### Mean nearest-neighbour distance and surface energy of films with (001) faces

The mean nearest-neighbour distance and surface energy of 11 films with (001) faces were calculated with PET-MAD-S 1.6+D3(BJ), using UPET 0.3.1, and are collected in the table.

```
crystal       crystal structure    film  mean nearest-neighbour distance (Å)  surface energy (J/m²)
Sr2TiO4(001)             I4/mmm   6.3 Å                                2.152                    0.9
BaTiS4(001)                C2/c  11.1 Å                                2.313                    0.4
RuGe(001)                 P2_13   7.2 Å                                2.481                    2.3
Li2TiF6(001)           P4_2/mnm   8.9 Å                                1.875                    0.5
SnO2(001)                rutile   4.8 Å                                1.958                    2.5
BiVO4(001)               I4_1/a   8.7 Å                                1.822                    0.7
ZrHfO4(001)                P2_1  10.5 Å                                2.023                    3.1
Al2SiO5(001)               Cmcm   9.1 Å                                1.715                    1.6
TiPtSi(001)                Pnma  18.3 Å                                2.456                    2.8
ScN(001)              rock salt  20.3 Å                                2.210                    1.8
KF(001)               rock salt  21.2 Å                                2.639                    0.3
```

The mean nearest-neighbour distance ranges from 1.715 Å for Al2SiO5(001) to 2.639 Å for KF(001). In this set, surface energy and mean nearest-neighbour distance do not appear to be related in any clear way.